Zinc-doped crystals that contain tellurium: calculated distance to the site's neighbours and change in volume per atom

For 7 zinc-doped crystals that contain tellurium, the distance to the site's neighbours and change in volume per atom given below were obtained from PET-MAD-S 1.6+D3(BJ) calculations performed in UPET 0.3.1.

| crystal | crystal structure | defect | mean distance to neighbours (Å) | change in volume (%) |
|---|---|---|---|---|
| In4TeSe2S | P3m1 | Zn-doped, cell of 32 atoms | 2.525 | -1.408 |
| InCuTe2 | I-42d | Zn-doped, cell of 32 atoms | 2.646 | 0.985 |
| CdHg2Te3 | Imm2 | Zn-doped, cell of 30 atoms | 2.645 | -1.422 |
| GaCuTe2 | I-42d | Zn-doped, cell of 32 atoms | 2.613 | -0.414 |
| MgAg2SnTe4 | I-42m | Zn-doped, cell of 40 atoms | 2.660 | -0.821 |
| HgTe | zinc blende | Zn-doped, cell of 32 atoms | 2.646 | -1.442 |
| MgCd2Te3 | Imm2 | Zn-doped, cell of 30 atoms | 2.649 | -1.092 |

With 2.660 Å, Zn-doped MgAg2SnTe4 shows the largest distance to the site's neighbours of the crystals listed, whereas Zn-doped In4TeSe2S shows the smallest distance to the site's neighbours, 2.525 Å. The table reveals no consistent connection between change in volume per atom and distance to the site's neighbours.